**A table of Debye temperature, density, lattice parameter b and shear modulus for crystals of space group I2_12_12_1 that contain arsenic**

This table gathers 8 crystals of space group I2_12_12_1 that contain arsenic and gives the Debye temperature, density, lattice parameter b and shear modulus of each, as PBEsol predicts them in VASP. These calculations do not show whether all of these crystals can actually be made, and some of them exist only on paper.

| crystal | elastic Debye temperature (K) | density (g/cm³) | b (Å) | shear modulus (GPa) |
|---|---|---|---|---|
| AlGaAsP | 404 | 3.91 | 5.5643 | 45.00 |
| MgGeAsP | 321 | 3.63 | 5.9137 | 27.51 |
| BeGeAsP | 465 | 4.23 | 5.2789 | 58.91 |
| CdAsP | 248 | 5.22 | 7.5442 | 23.71 |
| CdSiSbAs | 251 | 5.24 | 6.1547 | 26.62 |
| AlGaSbAs | 304 | 4.74 | 5.9139 | 34.70 |
| CdSiAsP | 330 | 4.59 | 5.8038 | 35.83 |
| ZnSiSbAs | 309 | 4.98 | 5.8412 | 36.35 |

The highest density belongs to CdSiSbAs (5.24 g/cm³) and the lowest to MgGeAsP (3.63 g/cm³). Sort the crystals by Debye temperature, and their densities mostly run the other way. Compare BeGeAsP with MgGeAsP. The Debye temperature is higher for BeGeAsP, 465 K against 321 K, and still the density of BeGeAsP is higher: 4.23 g/cm³ against 3.63 g/cm³.